Lattice parameter c, maximum zone-centre phonon frequency without LO shift and volume per atom for a set of crystals of the CdI2 type

The lattice parameter c, maximum zone-centre phonon frequency without LO shift and volume per atom of 11 crystals of the CdI2 type are given in the table below. None of these values is measured: each was calculated with r2SCAN in the unnamed plane-wave code.

```
crystal  c (Å)  max. phonon at Γ, no LO shift (cm⁻¹)  volume per atom (Å³)
V2C       4.50                                 684.0                10.755
NbRe2     2.75                                 240.1                15.680
NbMo2     2.79                                 236.3                16.309
NbW2      2.77                                 239.6                16.462
LiAg2     6.95                                 341.4                16.510
In2Cu     6.33                                 174.2                20.548
PdTe2     5.26                                 178.6                25.114
BaSi2     5.38                                 402.0                25.555
BaGe2     5.37                                 212.1                27.923
BaSn2     5.62                                 155.9                35.929
BaPb2     5.43                                 106.0                38.035
```

Broadly speaking, the volume per atom falls as the maximum zone-centre phonon frequency without LO shift rises, though there are some exceptions. One exception concerns BaSi2 and NbMo2. The maximum zone-centre phonon frequency without LO shift is higher for BaSi2 (402.0 cm⁻¹) than for NbMo2 (236.3 cm⁻¹), while the volume per atom of BaSi2, at 25.555 Å³, is larger than that of NbMo2, at 16.309 Å³. Looking at the volume per atom, the two ends of the range are BaPb2 at 38.035 Å³ and V2C at 10.755 Å³.